### Table of shear modulus, formation energy and Debye temperature for crystals of space group P4/mmm

For 10 crystals of space group P4/mmm, we calculated the shear modulus, formation energy and Debye temperature with PET-OMAD-S, using UPET. The results are collected in the table.

| crystal | shear modulus (GPa) | formation energy (eV/atom) | elastic Debye temperature (K) |
|---|---|---|---|
| TaNbN2 | 154.50 | −1.1413 | 546.83 |
| Ti2NbAl5 | 71.07 | −0.3608 | 537.04 |
| HfAlC2 | 109.37 | −0.1072 | 532.05 |
| GaPt6Sb | 54.40 | −0.3271 | 232.81 |
| GaPt6As | 51.05 | −0.2381 | 228.68 |
| Cd2Sn2TeSe3 | 24.27 | −0.3947 | 214.55 |
| GaPt6Bi | 44.48 | −0.2506 | 205.53 |
| Cd3SnTe4 | 22.27 | −0.2756 | 192.97 |
| HgSnTeSe | 20.13 | −0.1985 | 175.29 |
| LaSnPb2 | 11.29 | −0.4431 | 118.37 |

Crystals with a higher Debye temperature tend to have a higher shear modulus as well. One exception is Ti2NbAl5, whose Debye temperature of 537.04 K is higher than the 532.05 K of HfAlC2, whilst its shear modulus, 71.07 GPa, is lower than 109.37 GPa.